Calculated mean nearest-neighbour distance, density and formation energy of crystals that contain indium

Calculated mean nearest-neighbour distance, density and formation energy are given for 11 crystals that contain indium. The calculations used LDA and were run in VASP.

| crystal | mean nearest-neighbour distance (Å) | density (g/cm³) | formation energy (eV/atom) |
|---|---|---|---|
| ZnAlInS4 (I-4) | 2.2931 | 3.785 | −0.9156 |
| Zn2InAgSe4 (Pm) | 2.4440 | 5.779 | −0.4629 |
| Al3In3As2N4 (P3m1) | 2.0997 | 5.351 | −0.4036 |
| In4TeSe2S (Fmm2) | 2.7607 | 6.188 | −0.3706 |
| In2TeS (P2_1/m) | 2.7252 | 6.068 | −0.3480 |
| La2GaInAg4 (R-3m) | 2.9941 | 8.781 | −0.3199 |
| GaIn2P3 (Cc) | 2.4009 | 4.732 | −0.2741 |
| In3Ni2Au (Cmmm) | 2.6208 | 10.208 | −0.2356 |
| Al3In3Sb2AsP3 (P31m) | 2.5090 | 4.560 | −0.2029 |
| In3Ir2 (P-3m1) | 2.6987 | 12.865 | −0.1527 |
| GaInB2Sb2P2 (P3m1) | 2.1606 | 5.366 | 0.0718 |

There is a tendency for the density to be higher in crystals whose mean nearest-neighbour distance is larger, with some exceptions. A counterexample is Al3In3Sb2AsP3 against GaInB2Sb2P2: its mean nearest-neighbour distance is larger (2.5090 Å against 2.1606 Å), but its density of 4.560 g/cm³ is lower than the 5.366 g/cm³ of GaInB2Sb2P2. In2TeS (mean nearest-neighbour distance 2.7252 Å) and In3Ir2 (mean nearest-neighbour distance 2.6987 Å) are nearly matched in mean nearest-neighbour distance. Their densities, 6.068 g/cm³ and 12.865 g/cm³, are not.